Calculations with rSCAN in GPAW provided the band gaps for the 10 crystals of space group P3m1 in the following table. The crystal structures were relaxed with LDA before these calculations. No calculation is needed for the mean atomic mass, which is determined by the formula.

| crystal | mean atomic mass (u) | band gap (eV) |
|---|---|---|
| ScInN2 | 46.95 | 1.94 |
| Al2AsP | 39.96 | 1.94 |
| TaNbCr2Al2C2 | 56.98 | 0.00 |
| Mg3TeS2 | 44.11 | 1.93 |
| YInN2 | 57.94 | 0.93 |
| TiGe3C4 | 39.23 | 1.23 |
| LuInN2 | 79.45 | 1.24 |
| Hg3TeS2 | 132.25 | 0.00 |
| CdHgTeS | 118.16 | 0.00 |
| SiGe2Sn | 73.01 | 0.00 |

On the whole, the mean atomic mass runs against the band gap, with a larger band gap usually accompanied by a lower mean atomic mass. This does not hold for ScInN2 and TiGe3C4. The band gap of ScInN2 is larger (1.94 eV against 1.23 eV), while its mean atomic mass is higher (46.95 u against 39.23 u). Although the band gap of TiGe3C4 (1.23 eV) is close to that of LuInN2 (1.24 eV), their mean atomic mass differs clearly, at 39.23 u and 79.45 u.